# Point defects in crystals that contain copper, with maximum gap near the Fermi level, defect formation energy and maximum shift of a host atom

The table lists maximum gap near the Fermi level, defect formation energy and maximum shift of a host atom for 9 point defects in crystals that contain copper. All values were calculated with r2SCAN in VASP.

| crystal | crystal structure | defect | max. gap near the Fermi level (eV) | defect formation energy (eV) | max. shift of a host atom (Å) |
|---|---|---|---|---|---|
| Al2CuAuO4 | P-6m2 | O vacancy (next to 3 Al and 1 Cu), cell of 31 atoms | 1.4 | 6.13 | 0.344 |
| CuBiSeO | P4/nmm | Bi-on-Cu antisite, cell of 32 atoms | 0.6 | 3.31 | 0.316 |
| CuI | zinc blende | I interstitial, cell of 33 atoms | 1.6 | 2.46 | 0.790 |
| CuP2 | P2_1/c | Cu interstitial, cell of 25 atoms | 0.6 | 2.34 | 0.747 |
| GaCuO2 | P6_3/mmc | Cu vacancy, cell of 31 atoms | 1.7 | 1.33 | 0.047 |
| CuAgPO4 | P2_1/c | Ag vacancy, cell of 27 atoms | 2.4 | 1.03 | 0.213 |
| Cu7AgO4 | R-3m | Cu vacancy (site 3 of 3), cell of 23 atoms | 0.8 | 0.78 | 0.206 |
| InCuSe2 | P-4m2 | Cu vacancy, cell of 31 atoms | 0.3 | 0.46 | 0.063 |
| GaCuTe2 | I-42d | Cu vacancy, cell of 31 atoms | 0.9 | 0.41 | 0.113 |

The maximum gap near the Fermi level and the defect formation energy vary independently of each other in this set, as far as can be seen. At 2.4 eV, the maximum gap near the Fermi level of the Ag vacancy in CuAgPO4 is the largest in the table. The smallest is that of the Cu vacancy in InCuSe2, at 0.3 eV. Defect energies are for neutral defects, with atoms exchanged with the pure elements.